**Surface energy, ionisation energy and minimum direct gap of films that contain hafnium**

The table below lists the surface energy, ionisation energy and minimum direct gap of 8 films that contain hafnium, as calculated with r2SCAN in GPAW.

```
crystal,crystal structure,film,surface energy (J/m²),ionisation energy (eV),minimum direct gap (eV)
Hf2N2O(100),C2/m,17.7 Å,1.850,4.979,2.52
HfO2(100),Pca2_1,7.8 Å,1.578,7.449,4.60
HfSiC2(11-20),P3m1,8.4 Å,1.502,3.871,1.55
HfSiO4(010),Cmmm,13.1 Å,1.384,7.491,2.25
ZrHfO4(100),Cmmm,10.2 Å,1.313,7.252,3.10
HfGeO4(010),Cmmm,13.3 Å,1.312,7.675,1.94
HfTiSe4(010),P2_1/m,7.7 Å,0.437,6.245,1.10
HfSnS4(110),Imma,10.3 Å,0.434,6.459,1.43
```

The table shows a broad tendency for the surface energy to follow the minimum direct gap: where the minimum direct gap is larger, the surface energy is usually higher too. ZrHfO4(100) departs from this tendency. Its minimum direct gap is larger than that of HfSiC2(11-20) (3.10 eV against 1.55 eV), yet its surface energy is lower (1.313 J/m² against 1.502 J/m²). The 5 crystals that contain oxygen have a mean minimum direct gap of 2.88 eV, compared with 1.36 eV for the remainder. Of the crystals listed, HfO2(100) has the largest minimum direct gap, at 4.60 eV, and HfTiSe4(010) the smallest minimum direct gap, at 1.10 eV.